Crystals of space group R-3m: volume per atom and formation energy

Calculations with PBEsol in Quantum ESPRESSO 7.5 provide the volume per atom and formation energy of the 12 crystals of space group R-3m shown in the table below. Unlike the other quantities, the mean atomic mass is not calculated but derived from the chemical formula.

```
crystal   mean atomic mass (u)  volume per atom (Å³)  formation energy (eV/atom)
HgPbTe2                 165.75                  30.0                      -0.178
Hf8C5                   114.46                  14.9                      -0.837
GaInTe2                 109.94                  26.7                      -0.256
Hf5P4C                  102.84                  16.3                      -1.212
Hf4VC5                   82.50                  11.5                      -0.865
InCuO2                   52.59                  13.5                      -1.181
TiCdN2                   47.07                  11.2                      -0.696
Sr3Tc2O8                 44.99                  14.6                      -2.111
TiNbS4                   44.84                  15.9                      -0.926
Mg2SeS                   39.91                  18.8                      -1.367
Sc3InN4                  38.21                  11.5                      -1.520
NaFeO2                   27.71                  10.6                      -1.407
```

At the extremes of the table are HgPbTe2, whose formation energy of -0.178 eV/atom is the highest formation energy listed, and Sr3Tc2O8, whose formation energy of -2.111 eV/atom is the lowest formation energy. A higher formation energy is, for the most part, accompanied by a higher mean atomic mass. TiCdN2 departs from this tendency. Its formation energy is higher than that of Hf5P4C (-0.696 eV/atom against -1.212 eV/atom), yet its mean atomic mass is lower (47.07 u against 102.84 u).